### Calculated gap between filled and empty levels and maximum atomic spin moment for a set of point defects in crystals that contain oxygen

Here we give the gap between filled and empty levels and maximum atomic spin moment for 14 point defects in crystals that contain oxygen. These are calculated values, obtained with DSH in the unnamed plane-wave code. The structures were not relaxed with the method used for these calculations. They come from an earlier relaxation with r2SCAN.

```
crystal   crystal structure                                      defect  gap between filled and empty levels (eV)  max. spin moment of an atom (μB)
MgO2                   Pa-3                  Br-doped, cell of 48 atoms                                      5.99                             0.677
SrTa2O6              P4/mmm                Ta vacancy, cell of 35 atoms                                      4.07                             0.340
CdSnO3                  R-3                   N-doped, cell of 40 atoms                                      3.20                             0.770
MgAl2O4              spinel                  Ge-doped, cell of 56 atoms                                      2.82                             0.302
ZrO2                 Pca2_1                                    12.5% Ca                                      2.05                             0.719
ZnO                     R3m  Zn vacancy (site 1 of 4), cell of 31 atoms                                      1.65                             0.646
SrSc2O4                Cmcm                   K-doped, cell of 42 atoms                                      1.62                             0.518
TiZnO3                  R3c                  Bi-doped, cell of 40 atoms                                      1.45                             0.161
Ag2SO3               P2_1/c                  Sb-doped, cell of 48 atoms                                      1.34                             0.249
InGaZnO4                R3m                  Na-doped, cell of 49 atoms                                      1.15                             0.574
ScTaO4                 P2/c                                      25% Hf                                      1.04                             0.437
WO3                  P4/nmm                                      25% Hf                                      0.89                             1.153
GeNi2O4              spinel                   B-doped, cell of 28 atoms                                      0.00                             1.836
LiNbO3                  R3c                  Pb-doped, cell of 40 atoms                                      0.00                             0.294
```

Across the table, the maximum atomic spin moment does not follow the gap between filled and empty levels in any obvious way.